Crystals that contain cobalt and their calculated maximum atomic spin moments

Below are the maximum atomic spin moments of 9 crystals that contain cobalt. They were calculated with PBE. The program was VASP 6.6.1. Mean atomic mass comes directly from the formula. The calculations do not produce it.

```
crystal       structure  mean atomic mass (u)  max. spin moment of an atom (μB)
Lu2Co3Si5          C2/c                  66.7                               0.3
MgZnCd2Co2O6         Cm                  44.0                               2.6
Mn3Ga2Co6Sb       P-3m1                  65.0                               3.1
MnCoBi2Sb2           Pm                 129.2                               2.8
Mn3Al2Co6Sb       P-3m1                  57.8                               3.0
CoRuSiGe           P4mm                  65.2                               0.7
MnCo               C2/m                  56.9                               2.2
Fe3Co4Pt5          Pmmm                 114.9                               3.0
NaCoO2             Pmmn                  28.5                               1.6
```

No crystal in the table has a maximum atomic spin moment above that of Mn3Ga2Co6Sb, which is 3.1 μB. None has a maximum atomic spin moment below that of Lu2Co3Si5, which is 0.3 μB. No clear link between the mean atomic mass and the maximum atomic spin moment appears in this table. Mn3Ga2Co6Sb and CoRuSiGe have nearly the same mean atomic mass, 65.0 u and 65.2 u. Their maximum atomic spin moment differs clearly, with 3.1 μB against 0.7 μB.

Whether each of these crystals can be made is not shown by these calculations. Some have so far existed only on paper.